I calculated the formation energy and band gap of 8 crystals of space group C222 that contain oxygen with PBEsol, running GPAW 26.7.0, and set out the values in the table below. Note that only the mean atomic mass is not calculated here: it is determined by the formula.

| crystal | formation energy (eV/atom) | band gap (eV) | mean atomic mass (u) |
|---|---|---|---|
| Ta2NbVO8 | -2.5823 | 0.000 | 53 |
| Zr2HfSnO8 | -3.0435 | 4.085 | 51 |
| HfNb3O8 | -2.7544 | 0.000 | 49 |
| Zr2HfGeO8 | -3.0130 | 3.708 | 47 |
| TaNb2VO8 | -2.5756 | 0.000 | 45 |
| Zr2HfSiO8 | -3.2118 | 3.424 | 43 |
| HfNbV2O8 | -2.6962 | 0.000 | 42 |
| ZrTi2O6 | -3.0471 | 3.716 | 31 |

In the series Zr2HfSiO8 3.424 eV, Zr2HfGeO8 3.708 eV, Zr2HfSnO8 4.085 eV, where only one element changes, passing down a group of the periodic table, the band gap rises at each step. I find that formation energy and band gap tend to move in opposite directions: where the formation energy is higher, the band gap is usually smaller.

A counterexample: Zr2HfSnO8 (formation energy -3.0435 eV/atom, band gap 4.085 eV) and Zr2HfSiO8 (formation energy -3.2118 eV/atom, band gap 3.424 eV). The formation energy of Zr2HfSnO8 is higher, yet its band gap is larger. The 4 crystals that contain niobium have a mean band gap of 0.000 eV, the others one of 3.733 eV. Measured band gaps are usually larger than those obtained with PBEsol. Some of these crystals exist only on paper, and calculations of this kind cannot settle whether all of them can be made.